**Elastic constant C11 and c-axis product of resistivity and mean free path of crystals that contain tantalum**

The table lists elastic constant C11 and c-axis product of resistivity and mean free path for 9 crystals that contain tantalum, calculated with r2SCAN in the unnamed plane-wave code.

```
crystal  structure  C11 (GPa)  c-axis product of resistivity and mean free path (×10⁻¹⁶ Ω m²)
Ta2AsP       P-6m2     286.57                                                           38.17
TaCuW2        P4mm     387.65                                                           19.06
TaAl2Rh     P4/mmm     274.12                                                           14.93
ZrTaSi2       R-3m     223.49                                                           13.46
TaWMoP3       P3m1     342.68                                                           10.55
Ta2Re3        R-3m     525.67                                                           10.16
TaWC          P3m1     539.20                                                           10.11
TaMoN2       P-6m2     625.87                                                            8.34
TiTaCN      P4/mmm     568.66                                                            6.95
```

Of the crystals listed, Ta2AsP has the largest c-axis product of resistivity and mean free path and TiTaCN the smallest. In most cases, the larger the c-axis product of resistivity and mean free path, the lower the elastic constant C11. Ta2AsP and ZrTaSi2 depart from this. The c-axis product of resistivity and mean free path of Ta2AsP is larger (38.17 ×10⁻¹⁶ Ω m² against 13.46 ×10⁻¹⁶ Ω m²), but its elastic constant C11 is higher (286.57 GPa against 223.49 GPa).